The table below lists the change in volume per atom and distance to the site's neighbours of 13 point defects in crystals that contain silicon, all calculated with MACE-MPA-0 in MACE.

```
crystal,crystal structure,defect,change in volume (%),mean distance to neighbours (Å)
Si5Sn,P3m1,"B-doped, cell of 24 atoms",-4.061,2.19
Si4GeSn,P3m1,"P-doped, cell of 24 atoms",-0.952,2.40
Si2GeSn,P-4m2,"Sb-doped, +0.75% biaxial strain in the (001) plane, cell of 32 atoms",-0.097,2.64
Ca3SiO5,R3m,"N-doped, cell of 27 atoms",0.130,1.71
Ni2SiO4,spinel,"P-doped, cell of 56 atoms",0.275,1.57
SiGeO4,P-42_1m,3.12% N,0.293,1.82
W3MoSi4Ge4,I4mm,5% In,0.938,2.76
HfTiSi2Ge2,F222,"Zr-doped, cell of 36 atoms",0.995,2.85
WSi2,P6_222,2.78% Sn,1.043,2.70
CoNiSiGe,Pmm2,25% Cu,1.267,2.47
Hf3Si3N8,R3,"O-doped, cell of 28 atoms",1.303,1.90
ZrHf2TiSi4,Pm,"Bi-doped, cell of 32 atoms",2.576,2.83
Mg2SiO4,P-3m1,25% In,5.398,2.05
```

Sorting the crystals by change in volume per atom gives no clear ordering of the distance to the site's neighbours. The 4 crystals that contain oxygen have a mean distance to the site's neighbours of 1.79 Å, compared with 2.53 Å for the others.